We calculate the minimum direct gaps of 6 crystals of two elements with HSE06 in VASP, and the following table reports the results. We take the crystal structures from relaxations carried out beforehand with r2SCAN+rVV10. The mean atomic mass does not come from the calculations. It follows directly from the formula.

```
crystal  structure  mean atomic mass (u)  minimum direct gap (eV)
SnC       P6_3/mmc                 65.36                    0.726
CO2         rutile                 14.67                    8.959
Se2C          Pbcn                 56.65                    2.885
SiGe3         Imm2                 61.49                    0.771
MgC2        rutile                 16.11                    3.938
PbTe        P6_3mc                167.40                    0.242
```

Each step up in the minimum direct gap is a step down in the mean atomic mass, so the two orders are mirror images. For the minimum direct gap, CO2 marks the upper end of the table at 8.959 eV, and PbTe marks the lower end at 0.242 eV.